Below, 8 single layers are listed together with their band gap, ionisation energy and electron affinity. All values were computed in VASP with HSE06. All values refer to crystal structures that had been relaxed with PBE in an earlier step.

| crystal | band gap (eV) | ionisation energy (eV) | electron affinity (eV) |
|---|---|---|---|
| CdCl2 | 5.334 | 9.00 | 3.664 |
| PbCl2 | 4.066 | 8.05 | 3.989 |
| GeSnI4 | 2.521 | 6.31 | 3.792 |
| GeAs | 2.087 | 5.63 | 3.547 |
| WSe2 | 2.005 | 5.49 | 3.486 |
| PtSnSe4 | 1.562 | 6.10 | 4.542 |
| Bi4Sb2Te3Se6 | 1.322 | 6.07 | 4.750 |
| La2Se2O | 0.980 | 5.21 | 4.232 |

A higher ionisation energy is, for most entries, accompanied by a larger band gap. The trend does not hold for PtSnSe4 and GeAs. Although the ionisation energy of PtSnSe4, 6.10 eV, is higher than that of GeAs, 5.63 eV, the band gap of PtSnSe4 (1.562 eV) is smaller than that of GeAs (2.087 eV). For the crystals that contain selenium, 4 in number, the band gap averages 1.467 eV. The others average 3.502 eV.